Calculated formation energy, density and mean nearest-neighbour distance of crystals that contain titanium

For 13 crystals that contain titanium, the formation energy, density and mean nearest-neighbour distance were computed with rev-vdW-DF2 in VASP 6.6.1, and the results appear in the table.

```
crystal	formation energy (eV/atom)	density (g/cm³)	mean nearest-neighbour distance (Å)
Ti4Te5Se3 (P3m1)	-0.767	5.83	2.68
TiMo3Se8 (Imm2)	-0.735	6.46	2.54
TiTaTe3Se (P3m1)	-0.565	7.37	2.72
ZrTiTeSe3 (P2_1/m)	-1.107	5.71	2.66
TiPtSe4 (P2_1/m)	-0.725	7.08	2.53
Ti2CuMo (P4/mmm)	-0.147	7.06	2.68
Ti2Ge2SnC (P3m1)	0.157	5.42	2.33
Ti2TeSeS2 (P3m1)	-1.083	4.65	2.51
TiMoSe3S (P3m1)	-0.908	5.60	2.51
TiGeO3 (R-3)	-2.468	3.97	1.96
Ti2WMoS8 (Pm)	-1.152	4.80	2.42
TiReMo2Se8 (P-6m2)	-0.612	7.04	2.54
TiReSe4 (P-3m1)	-0.565	7.16	2.54
```

- Among these crystals, TiTaTe3Se had the largest mean nearest-neighbour distance, at 2.72 Å, and TiGeO3 the smallest, at 1.96 Å.
- The density and the mean nearest-neighbour distance tended to go up together in this table.
- Not every pair followed this tendency. TiPtSe4 had the higher density (7.08 g/cm³ against 5.83 g/cm³ for Ti4Te5Se3), yet its mean nearest-neighbour distance was smaller: 2.53 Å against 2.68 Å.